The following table holds calculated maximum atomic spin moment, mean nearest-neighbour distance and band gap for 10 crystals that contain iron. SIESTA was used with PBE+U for all of them.

| crystal | structure | max. spin moment of an atom (μB) | mean nearest-neighbour distance (Å) | band gap (eV) |
|---|---|---|---|---|
| Cs2NaFeF6 | Fm-3m | 4.368 | 2.2541 | 3.78 |
| MnFeS2O8 | C2/m | 4.690 | 1.6085 | 2.79 |
| Cs2LiFeF6 | P-3m1 | 4.268 | 2.2223 | 3.62 |
| LiTl2FeF6 | P-3m1 | 4.263 | 2.1885 | 3.25 |
| Na2LiFeF6 | P-3m1 | 4.270 | 2.0754 | 3.40 |
| MnFeS2O8 | Amm2 | 4.694 | 1.6084 | 2.62 |
| FeSO4 | Cmcm | 3.713 | 1.6028 | 2.41 |
| LiFeF4 | I4_1/amd | 4.363 | 1.8762 | 2.83 |
| Rb2LiFeF6 | P-3m1 | 4.263 | 2.1892 | 3.57 |
| K2LiFeF6 | P-3m1 | 4.258 | 2.1632 | 3.51 |

As a rule, a larger mean nearest-neighbour distance goes with a larger band gap in this table. The tendency does not hold for LiTl2FeF6 and Na2LiFeF6. The mean nearest-neighbour distance of LiTl2FeF6 is 2.1885 Å, that of Na2LiFeF6 is 2.0754 Å. The band gap of LiTl2FeF6 is 3.25 eV, that of Na2LiFeF6 is 3.40 eV, so it is smaller for LiTl2FeF6. The series Na2LiFeF6 2.0754 Å, K2LiFeF6 2.1632 Å, Rb2LiFeF6 2.1892 Å, Cs2LiFeF6 2.2223 Å replaces one element by the next one down the group. Each step raises the mean nearest-neighbour distance.